We calculated the gap between filled and empty levels and defect formation energy of 15 point defects in crystals that contain carbon with PBEsol, using Quantum ESPRESSO. The results are summarized in the table.

| crystal | crystal structure | defect | gap between filled and empty levels (eV) | defect formation energy (eV) |
|---|---|---|---|---|
| ScAlCO | P6_3mc | C vacancy, cell of 31 atoms | 0.000 | 2.56 |
| Si4Ge3Sn2C3 | P3m1 | C vacancy (site 2 of 3), cell of 35 atoms | 0.000 | -0.10 |
| BC2N | P222_1 | C vacancy (next to 2 C and 2 N), −0.8% biaxial strain in the (010) plane, cell of 63 atoms | 0.000 | 4.86 |
| SiGeSn2C4 | P-4m2 | Si-on-Ge antisite, cell of 32 atoms | 1.168 | -1.15 |
| Sc3C2F | P-3m1 | F vacancy, cell of 23 atoms | 0.000 | 5.76 |
| Si3SnC4 | P-43m | Si-on-C antisite, cell of 32 atoms | 0.862 | 2.82 |
| SiC | R3m | Si vacancy (site 2 of 5), cell of 39 atoms | 0.361 | 6.75 |
| Si2CO6 | C2 | Si-on-C antisite, cell of 36 atoms | 6.092 | -5.12 |
| ScAlTeC | R3m | H interstitial, cell of 29 atoms | 0.000 | -0.45 |
| MgCO3 | R-3c | O vacancy, cell of 29 atoms | 3.339 | 5.24 |
| Si4SnC5 | R3m | Sn-on-Si antisite (site 3 of 4), cell of 40 atoms | 0.785 | 2.64 |
| HfC | zinc blende | Cu interstitial, cell of 33 atoms | 0.000 | -0.87 |
| HfSiC2 | P6_3mc | Si-on-C antisite (next to 1 Hf and 3 Si), cell of 32 atoms | 0.601 | 0.76 |
| TiSi4C5 | R3m | Si-on-Ti antisite, cell of 40 atoms | 1.305 | -0.28 |
| TiSiC2 | P6_3mc | C-on-Si antisite, cell of 32 atoms | 0.696 | 4.71 |

Taking only the 3 crystals that contain oxygen, the gap between filled and empty levels averages 3.144 eV. The remaining crystals average 0.481 eV. There is no clear connection between the defect formation energy and the gap between filled and empty levels of these crystals.